### Calculated shear modulus, net spin moment per atom and longitudinal speed of sound for crystals that contain oxygen

Here are shear modulus, net spin moment per atom and longitudinal speed of sound for 6 crystals that contain oxygen. None of these are measured. They were calculated with PBEsol in VASP.

```
crystal     structure  shear modulus (GPa)  net moment per atom (μB)  longitudinal speed of sound (km/s)
HfVSn2O8         Immm                   94                       0.1                                 6.9
NaCeTi2O6       Fm-3m                  106                       0.1                                 8.1
LaCeO3           P3m1                   42                       0.2                                 5.1
BaCaAlRuO6      F-43m                  102                       0.3                                 7.3
Ca2TiMnO6       Fm-3m                  112                       0.3                                 8.9
MnO2            Fd-3m                   69                       1.0                                 6.7
```

The longitudinal speed of sound ranges from 5.1 km/s for LaCeO3 to 8.9 km/s for Ca2TiMnO6. Sorted by longitudinal speed of sound, the crystals stand in exactly the same order as sorted by shear modulus. There is no exception.